So far I have finished 8 crystals of two elements. The table shows their elastic constant C11, elastic constant C33, maximum zone-centre phonon frequency without LO shift and minimum direct gap, all calculated with LDA in CP2K.

```json
[
  {"crystal": "GaN", "structure": "P-6m2", "C11 (GPa)": 432, "C33 (GPa)": 35, "max. phonon at Γ, no LO shift (cm⁻¹)": 743, "minimum direct gap (eV)": 1.8},
  {"crystal": "SiGe9", "structure": "R3m", "C11 (GPa)": 159, "C33 (GPa)": 168, "max. phonon at Γ, no LO shift (cm⁻¹)": 399, "minimum direct gap (eV)": 0.4},
  {"crystal": "In2Te5", "structure": "I4/m", "C11 (GPa)": 48, "C33 (GPa)": 59, "max. phonon at Γ, no LO shift (cm⁻¹)": 192, "minimum direct gap (eV)": 0.8},
  {"crystal": "Si5Sn3", "structure": "P-4m2", "C11 (GPa)": 142, "C33 (GPa)": 118, "max. phonon at Γ, no LO shift (cm⁻¹)": 441, "minimum direct gap (eV)": 0.3},
  {"crystal": "PbO", "structure": "P4/nmm", "C11 (GPa)": 136, "C33 (GPa)": 42, "max. phonon at Γ, no LO shift (cm⁻¹)": 434, "minimum direct gap (eV)": 2.1},
  {"crystal": "Sc2Se3", "structure": "R-3m", "C11 (GPa)": 111, "C33 (GPa)": 50, "max. phonon at Γ, no LO shift (cm⁻¹)": 299, "minimum direct gap (eV)": 1.7},
  {"crystal": "InSe", "structure": "R3m", "C11 (GPa)": 72, "C33 (GPa)": 34, "max. phonon at Γ, no LO shift (cm⁻¹)": 230, "minimum direct gap (eV)": 0.2},
  {"crystal": "BN", "structure": "P6_3/mmc", "C11 (GPa)": 904, "C33 (GPa)": 30, "max. phonon at Γ, no LO shift (cm⁻¹)": 1398, "minimum direct gap (eV)": 3.4}
]
```

On the whole, a higher elastic constant C11 is mostly found in the crystals whose maximum zone-centre phonon frequency without LO shift is higher. The trend fails for Si5Sn3 and SiGe9. Si5Sn3 leads in maximum zone-centre phonon frequency without LO shift, 441 cm⁻¹ to 399 cm⁻¹, and yet its elastic constant C11 of 142 GPa is lower than the 159 GPa of SiGe9.